The following 9 point defects in crystals that contain oxygen are listed with their change in volume per atom, maximum atomic spin moment, distance to the site's neighbours and maximum gap near the Fermi level, as calculated with PBEsol in the program VASP 6.6.1.

| crystal | crystal structure | defect | change in volume (%) | max. spin moment of an atom (μB) | mean distance to neighbours (Å) | max. gap near the Fermi level (eV) |
|---|---|---|---|---|---|---|
| LiBO2 | I-42d | 25% Zn | 14.026 | 0.14 | 1.897 | 5.21 |
| Li7TaO6 | R3 | 8.33% N | 1.316 | 0.50 | 2.063 | 2.95 |
| SiO2 | Pna2_1 | 12.5% Sb | 4.480 | 0.22 | 1.975 | 3.37 |
| ZrTiO4 | C2/m | N-doped, cell of 36 atoms | 0.307 | 0.46 | 2.032 | 1.59 |
| Al2SiO5 | Pnma | Sn-doped, cell of 32 atoms | 2.100 | 0.30 | 2.053 | 2.13 |
| ScGaO3 | C2/m | 8.33% N | 1.011 | 0.53 | 2.030 | 2.17 |
| MgZnSiO4 | Cm | Ga-doped, cell of 28 atoms | 2.169 | 0.37 | 1.868 | 2.19 |
| Al2GaInO6 | P-3m1 | Cd-doped, cell of 40 atoms | 3.331 | 0.22 | 2.090 | 2.07 |
| CaMgC2O6 | R-3 | B-doped, cell of 40 atoms | 0.617 | 0.22 | 1.365 | 4.87 |

Among these crystals, the distance to the site's neighbours is largest for Cd-doped Al2GaInO6 and smallest for B-doped CaMgC2O6, at 2.090 Å and 1.365 Å respectively. Crystals with a larger distance to the site's neighbours tend to have a smaller maximum gap near the Fermi level.

One counterexample is Li7TaO6 with 8.33% N, whose distance to the site's neighbours of 2.063 Å is larger than that of N-doped ZrTiO4 (2.032 Å), although its maximum gap near the Fermi level, 2.95 eV, is larger than the 1.59 eV of N-doped ZrTiO4. LiBO2 with 25% Zn and Ga-doped MgZnSiO4 have nearly the same distance to the site's neighbours (1.897 Å and 1.868 Å) but clearly different values of the maximum gap near the Fermi level: 5.21 eV and 2.19 eV.